A table of computed elastic constant C13, shear modulus and elastic constant C44 for crystals that contain lithium

We report the elastic constant C13, shear modulus and elastic constant C44 of 7 crystals that contain lithium. All values were computed with PBEsol in VASP.

```
crystal,C13 (GPa),shear modulus (GPa),C44 (GPa)
NaLi2LaP2 (P-3m1),26,44.9,49.29
NaLi2LaSb2 (P-3m1),21,33.2,35.96
LiAgPbN2 (P-4m2),54,34.8,28.82
Li2Be2SbAs (P-6m2),12,31.6,17.18
LiIn3P2Te2 (P-4m2),30,16.3,14.23
Na2Li2TeSe (R3m),19,10.1,13.15
LiCoSeO (R3m),18,19.1,2.70
```

At 49.29 GPa, NaLi2LaP2 shows the highest elastic constant C44 of the set. LiCoSeO shows the lowest, with 2.70 GPa. A higher shear modulus usually goes with a higher elastic constant C44 in this set.

LiAgPbN2 and NaLi2LaSb2 run against this trend. LiAgPbN2 has the higher shear modulus (34.8 GPa against 33.2 GPa). Yet its elastic constant C44 is lower (28.82 GPa against 35.96 GPa). We separate the 3 crystals that contain sodium from the rest. Their mean elastic constant C44 is 32.80 GPa, against 15.73 GPa for the others.